These are my PBEsol results from GPAW for 12 point defects in crystals that contain aluminium, listing the distance to the site's neighbours and maximum gap near the Fermi level of each.

| crystal | crystal structure | defect | mean distance to neighbours (Å) | max. gap near the Fermi level (eV) |
|---|---|---|---|---|
| AlIn2As3 | Imm2 | Pb-doped, cell of 30 atoms | 2.745 | 0.2 |
| AlGaTe2 | – | 12.5% Pb, sheet | 2.979 | 0.7 |
| Al2BAs3 | P3m1 | Te-doped, cell of 24 atoms | 2.289 | 0.4 |
| Al4SbAs3 | P-43m | Sn-doped, cell of 32 atoms | 2.590 | 0.4 |
| AlGa2As3 | I-4m2 | 16.7% Ge, −1.2% biaxial strain in the (001) plane | 2.457 | 0.6 |
| GaAlAs2 | Cm | 12.5% Se, −0.8% biaxial strain in the (100) plane | 2.539 | 0.6 |
| KAlTe2 | I4/mcm | Ge-doped, −2% biaxial strain in the (001) plane, cell of 32 atoms | 2.743 | 0.8 |
| AlAs | wurtzite | Sn-doped, cell of 36 atoms | 2.654 | 1.1 |
| Al2GaAs3 | P3m1 | 11.1% Si | 2.411 | 0.8 |
| ScAl2InS6 | R3 | 25% Hg | 2.686 | 1.7 |
| Al2TeSe | – | 11.1% As, sheet | 2.415 | 1.2 |
| AlInO3 | Cm | 16.7% Sn | 2.042 | 1.7 |

I can't see any clear relation between the distance to the site's neighbours and the maximum gap near the Fermi level in this table. The distance to the site's neighbours ranges from 2.042 Å for AlInO3 with 16.7% Sn up to 2.979 Å for AlGaTe2 with 12.5% Pb. Averaged over the 3 crystals that contain tellurium, the distance to the site's neighbours is 2.712 Å. For the rest it is 2.490 Å.